# Surface energy, density of states near the Fermi level and work function of films with (100) faces that contain aluminium: calculated values

The table lists the surface energy, density of states near the Fermi level and work function of 15 films with (100) faces that contain aluminium, as calculated with PBE in GPAW 26.7.0.

| crystal | crystal structure | film | surface energy (J/m²) | DOS within 0.2 eV of the Fermi level (states/eV per atom) | work function (eV) |
|---|---|---|---|---|---|
| Li9Al4(100) | P-1 | 4.3 Å | 0.764 | 0.4 | 2.96 |
| Y3Al2(100) | P4_2/mnm | 12.4 Å | 1.193 | 1.2 | 3.25 |
| TiAl4Cu(100) | P4/nmm | 8.1 Å | 0.578 | 0.5 | 3.68 |
| LaAl3Cu(100) | I4mm | 8.6 Å | 1.264 | 0.6 | 3.89 |
| LaAl3Au(100) | I4mm | 8.8 Å | 1.207 | 0.6 | 4.01 |
| LiAl3(100) | I4/mmm | 6.1 Å | 0.897 | 0.3 | 4.09 |
| Zn2Al5(100) | C2/m | 4.7 Å | 0.804 | 0.4 | 4.10 |
| TiAl2(100) | Cmmm | 7.9 Å | 1.741 | 0.8 | 4.21 |
| HfAl3(100) | I4/mmm | 8.0 Å | 1.687 | 0.5 | 4.26 |
| AlNiCu(100) | Imm2 | 6.8 Å | 1.844 | 0.6 | 4.33 |
| Al3In(100) | I4/mmm | 6.3 Å | 0.635 | 0.5 | 4.34 |
| TaAl3(100) | I4/mmm | 5.8 Å | 1.983 | 0.6 | 4.38 |
| Al2Cu(100) | I4/mcm | 15.2 Å | 1.317 | 0.4 | 4.39 |
| Al5Co2Rh3(100) | C2/m | 18.0 Å | 2.155 | 0.4 | 4.49 |
| Al2CoNi(100) | P2_1 | 13.8 Å | 1.790 | 0.7 | 4.55 |

A tendency is seen for the surface energy to rise with the work function: a larger work function mostly goes with a higher surface energy. An exception is found in Al3In(100) and LaAl3Cu(100): the work function of Al3In(100) is larger (4.34 eV against 3.89 eV), yet its surface energy is lower (0.635 J/m² against 1.264 J/m²). The work function is nearly the same for Al3In(100) (4.34 eV) and Al2Cu(100) (4.39 eV), but the surface energy differs clearly: 0.635 J/m² against 1.317 J/m².